We calculate the maximum shift of a host atom and density of states near the Fermi level of 18 point defects in crystals that contain germanium with PBE, using GPAW, and collect the results below.

```
crystal	crystal structure	defect	max. shift of a host atom (Å)	DOS within 0.4 eV of the Fermi level (states/eV per atom)
Ta2W2Si7Ge	Imm2	Si vacancy (site 4 of 7), cell of 23 atoms	0.102	0.38
Ge5C	C2/m	Ge vacancy (site 2 of 5), cell of 23 atoms	0.258	0.23
Si4Ge2SnC3	P3m1	Si-on-Ge antisite (3-fold site), cell of 30 atoms	0.050	0.15
Si2Ge3Sn	P3m1	Si-on-Sn antisite, cell of 24 atoms	0.190	0.07
Si3GeSn2	P3m1	Si interstitial, cell of 25 atoms	1.361	0.19
SiGe2C	P3m1	Si-on-Ge antisite (next to 3 C and 1 Si), cell of 36 atoms	0.106	0.16
Si4GeSnC4	P3m1	Si vacancy (site 1 of 4), cell of 29 atoms	0.363	0.09
GeSn	R-3m	Ge vacancy, cell of 27 atoms	0.675	0.29
Si3Ge2C	Imm2	C-on-Ge antisite, cell of 30 atoms	0.378	0.08
GeSn3C2	P3m1	Cu interstitial, cell of 25 atoms	0.755	0.23
SiGe	P3m1	Si-on-Ge antisite (next to 4 Ge), cell of 54 atoms	0.041	0.03
NaAlGe	P4/nmm	Ge-on-Al antisite, cell of 24 atoms	0.058	0.19
Ti4Si3Ge	Fmmm	Ge vacancy, cell of 31 atoms	0.102	0.73
Nb3Ge	Pm-3n	Ge vacancy, cell of 31 atoms	0.025	1.13
Si2GeC	P-4m2	Ge vacancy, cell of 31 atoms	0.457	0.14
Si4GeC3	P-43m	Ge interstitial, cell of 33 atoms	1.765	0.10
WSiGe	Fmm2	Ge vacancy (next to 2 Ge, 3 Si and 5 W), cell of 26 atoms	0.195	0.35
Ge3C	R3m	Ge-on-C antisite, cell of 28 atoms	0.374	0.15
```

The maximum shift of a host atom ranges from 0.025 Å for the Ge vacancy in Nb3Ge up to 1.765 Å for the Ge interstitial in Si4GeC3. The maximum shift of a host atom gives no useful indication of the density of states near the Fermi level here.